For 9 crystals of space group P31m, the mean nearest-neighbour distance and band gap were calculated with r2SCAN in VASP 6.6.1 and are given in the table.

| crystal | mean nearest-neighbour distance (Å) | band gap (eV) |
|---|---|---|
| Al3Ga3SbAs3P2 | 2.4246 | 1.5 |
| ZrTaN | 2.1995 | 0.0 |
| Ca6As3Br2Cl | 2.8750 | 2.2 |
| MgCd5S6 | 2.5041 | 2.0 |
| AlIn5N6 | 2.0444 | 0.6 |
| MgCd3Cu2O6 | 2.0041 | 0.0 |
| HfWN | 2.1340 | 0.0 |
| Cd3Te2S | 2.6685 | 0.8 |
| Mg3Si2GeAs6 | 2.3895 | 0.0 |

Ca6As3Br2Cl has the largest mean nearest-neighbour distance in the set, 2.8750 Å, while MgCd3Cu2O6 has the smallest mean nearest-neighbour distance, 2.0041 Å. In general, the band gap is larger where the mean nearest-neighbour distance is larger. Mg3Si2GeAs6 and AlIn5N6 are one exception to this tendency: Mg3Si2GeAs6 has the larger mean nearest-neighbour distance (2.3895 Å against 2.0444 Å), yet its band gap is smaller (0.0 eV against 0.6 eV).